**Table of volume per atom, density of states near the Fermi level and density for crystals of space group P4/mmm that contain oxygen**

The following table gives the volume per atom, density of states near the Fermi level and density for 10 crystals of space group P4/mmm that contain oxygen. The values are results of r2SCAN calculations run in the unnamed code. Calculations of this kind do not show whether all of these crystals can be made. Some of them exist only on paper.

```
crystal    volume per atom (Å³)  DOS within 0.2 eV of the Fermi level (states/eV per atom)  density (g/cm³)
Sr2NbFeO6                  12.6                                                        0.1              5.5
BaCaNb2O6                  13.3                                                        0.2              5.7
Sr2TiBiO6                  13.9                                                        0.1              6.3
SrHfTi2O6                  11.5                                                        0.5              6.6
Ba2NbRuO6                  13.4                                                        0.2              7.0
Ba2NbBiO6                  15.8                                                        0.1              7.1
BaNb2PbO6                  13.6                                                        0.3              7.7
TaSn2BiO6                  15.0                                                        0.2              8.0
NbPb2BiO6                  15.2                                                        0.2              8.9
TaPb2BiO6                  15.2                                                        0.2              9.8
```

The density and the volume per atom show a broad tendency to go together. Crystals with a higher density mostly also have a larger volume per atom. The trend does not hold for all pairs. The density of SrHfTi2O6 is higher than that of BaCaNb2O6 (6.6 g/cm³ against 5.7 g/cm³), but its volume per atom is smaller (11.5 Å³ against 13.3 Å³).

Ba2NbRuO6 and Sr2TiBiO6 also depart from the tendency. The density of Ba2NbRuO6 is higher (7.0 g/cm³ compared with 6.3 g/cm³), but its volume per atom is smaller, at 13.4 Å³ against 13.9 Å³ for Sr2TiBiO6. Density can be obtained by dividing the mean atomic mass (in u) by the volume per atom (in Å³) and multiplying the result by 1.6605, which gives the value in g/cm³.